Minimum direct gap, electron affinity and ionisation energy of sheets that contain tin

Given below: minimum direct gap, electron affinity and ionisation energy of 10 sheets that contain tin. All values were calculated with LDA, using PySCF. Structures: relaxed with PBE+D3(BJ) before these calculations.

```
crystal                    form  minimum direct gap (eV)  electron affinity (eV)  ionisation energy (eV)
SnO                    3 layers                    1.865                   4.154                   4.603
SnS2      turned 180°, S over S                    1.631                   5.602                   6.916
PtSnS4                 3 layers                    1.277                   4.981                   5.976
PtSnSe4            single layer                    1.221                   4.700                   5.546
Pt3SnS8                2 layers                    1.177                   4.943                   5.794
Sn2SeS3                3 layers                    1.123                   5.540                   6.573
HfSnSe4                2 layers                    0.817                   5.493                   5.921
SnSe2                  4 layers                    0.784                   5.551                   5.961
GeSn2Se6               3 layers                    0.429                   5.805                   6.066
GeSn3Se8               2 layers                    0.334                   5.926                   6.113
```

Of all entries, SnO has the largest minimum direct gap and GeSn3Se8 the smallest: 1.865 eV and 0.334 eV. Electron affinity and minimum direct gap mostly run opposite: a larger electron affinity usually means a smaller minimum direct gap. This does not hold for SnS2 and Pt3SnS8. The electron affinity of SnS2, 5.602 eV, exceeds the 4.943 eV of Pt3SnS8, but the minimum direct gap of SnS2 is larger: 1.631 eV against 1.177 eV. SnS2 and SnSe2: electron affinity 5.602 eV and 5.551 eV, minimum direct gap 1.631 eV and 0.784 eV. Almost equal in the one, clearly apart in the other. Average minimum direct gap of the 6 crystals that contain selenium: 0.785 eV. Of the others: 1.488 eV.